## Table of films with (001) faces that contain tungsten with surface energy and mean nearest-neighbour distance

The following table holds surface energy and mean nearest-neighbour distance of 12 films with (001) faces that contain tungsten, as computed with EAM in LAMMPS.

| crystal | crystal structure | film | surface energy (J/m²) | mean nearest-neighbour distance (Å) |
|---|---|---|---|---|
| TaW2(001) | Fmmm | 6.8 Å | 2.52 | 2.772 |
| AgW2(001) | Fmmm | 13.9 Å | 3.07 | 2.749 |
| WMo2(001) | Fmmm | 19.9 Å | 2.06 | 2.726 |
| W4Mo3(001) | I4/mmm | 11.0 Å | 3.21 | 2.724 |
| WMo(001) | Imma | 18.0 Å | 2.40 | 2.721 |
| W2Mo(001) | I4/mmm | 9.4 Å | 3.21 | 2.721 |
| W3Mo4(001) | C2/m | 15.7 Å | 2.55 | 2.700 |
| W(001) | bcc | 9.5 Å | 2.72 | 2.695 |
| W2Mo5(001) | C2/m | 15.7 Å | 2.57 | 2.693 |
| TiW2(001) | C2/m | 9.0 Å | 1.99 | 2.692 |
| W5Mo2(001) | C2/m | 5.3 Å | 2.72 | 2.669 |
| W2Mo3(001) | C2/m | 8.1 Å | 2.99 | 2.655 |

In this table the surface energy and the mean nearest-neighbour distance show no clear relation.